Crystals of space group I-42d: lattice parameter a and bulk modulus

This entry covers 8 crystals of space group I-42d. Their lattice parameter a and bulk modulus were calculated with WC, using SIESTA 5.4.2.

```
crystal  a (Å)  bulk modulus (GPa)
AlInAs2  5.903                64.9
GaCuSe2  5.623                66.1
GaCuTe2  6.044                55.5
InAlSb2  6.356                49.2
GaAgTe2  6.296                52.0
AgInTe2  6.475                43.9
AlAgTe2  6.302                53.0
ZnGeAs2  5.686                74.3
```

The bulk modulus ranges from 43.9 GPa for AgInTe2 to 74.3 GPa for ZnGeAs2. Sorting by bulk modulus roughly sorts by lattice parameter a in the opposite direction. The match is not exact. AlAgTe2 and GaAgTe2 do not fit the tendency. The bulk modulus is 53.0 GPa for AlAgTe2 and 52.0 GPa for GaAgTe2. The lattice parameter a is 6.302 Å for AlAgTe2 and 6.296 Å for GaAgTe2, so the lattice parameter a of AlAgTe2 is larger. Split the table into the 4 crystals that contain tellurium and the rest. The mean bulk modulus is 51.1 GPa for the first group and 63.6 GPa for the second.